To get a feel for how such data can be read, we start from a table of 10 point defects in crystals that contain oxygen. Their defect formation energy, outward shift of the neighbours and maximum shift of a host atom were calculated with PBEsol in the unnamed plane-wave code.

| crystal | crystal structure | defect | defect formation energy (eV) | mean outward shift of neighbours (Å) | max. shift of a host atom (Å) |
|---|---|---|---|---|---|
| CsNbWO6 | Imma | W vacancy, cell of 35 atoms | 19.0 | 0.433 | 0.58 |
| ZrHf3O8 | Amm2 | Hf vacancy (site 1 of 2), cell of 23 atoms | 16.6 | 0.064 | 0.30 |
| Si3GeO8 | Immm | Si vacancy (site 1 of 2), cell of 47 atoms | 14.5 | 0.126 | 0.21 |
| Sc2TiSiO7 | Cm | Sc vacancy, cell of 32 atoms | 14.0 | 0.245 | 0.53 |
| SrW4O12 | Im-3m | W vacancy, cell of 33 atoms | 12.8 | 0.109 | 0.38 |
| LiLa2FeO6 | R-3 | Fe vacancy, cell of 39 atoms | 10.6 | 0.024 | 0.11 |
| Mg6NiO8 | Fm-3m | Mg vacancy, cell of 29 atoms | 8.4 | 0.075 | 0.09 |
| KLi4NbO5 | P-1 | O vacancy (site 3 of 5), cell of 43 atoms | 6.4 | 0.051 | 0.13 |
| Al2Cd3SnO8 | Cm | Cd vacancy (site 2 of 3), cell of 27 atoms | 5.2 | 0.076 | 0.11 |
| In2O3 | Pbca | In vacancy (site 1 of 2), cell of 39 atoms | 4.9 | 0.174 | 0.27 |

If we sort the table by maximum shift of a host atom, the W vacancy in CsNbWO6 comes out on top with 0.58 Å, and the Mg vacancy in Mg6NiO8 sits at the bottom with 0.09 Å. The maximum shift of a host atom and the outward shift of the neighbours generally go up together here: where the maximum shift of a host atom is larger, the outward shift of the neighbours is usually larger too. Not every pair follows the trend, however. The Hf vacancy in ZrHf3O8 has a larger maximum shift of a host atom than the Si vacancy in Si3GeO8, with 0.30 Å compared with 0.21 Å, but its outward shift of the neighbours of 0.064 Å is smaller than the 0.126 Å of the Si vacancy in Si3GeO8. All defects here are neutral, and their energies refer to atoms exchanged with the pure elements.